# Crystals that contain nitrogen: calculated minimum direct gap and effective electron mass

The minimum direct gap and effective electron mass of 6 crystals that contain nitrogen were obtained from PBEsol calculations performed with FLEUR MaX-R8.1 and are collected in the table. Prior to these calculations, the structures were relaxed with LDA. The mean atomic mass was determined from the formula of each crystal, not from the calculations.

\begin{tabular}{lrrr}
\hline
crystal & minimum direct gap (eV) & mean atomic mass (u) & electron mass (mₑ) \\
\hline
Sc2GaIn2N5 (R3m) & 2.0 & 46 & 0.5 \\
InAlN2 (P3m1) & 1.0 & 42 & 0.2 \\
ScInN2 (R-3m) & 2.7 & 47 & 0.7 \\
BN (wurtzite) & 8.3 & 12 & 0.4 \\
Zr2SN2 (P6\_3/mmc) & 1.6 & 49 & 0.4 \\
ScInN2 (P3m1) & 1.5 & 47 & 0.2 \\
\hline
\end{tabular}

The minimum direct gap ranges from 1.0 eV for InAlN2 to 8.3 eV for BN. Where the effective electron mass is larger, the minimum direct gap is mostly larger too. Not every pair fits. For Sc2GaIn2N5 the effective electron mass is 0.5 mₑ and the minimum direct gap is 2.0 eV. For BN they are 0.4 mₑ and 8.3 eV. The minimum direct gap of Sc2GaIn2N5 is smaller, although its effective electron mass is larger.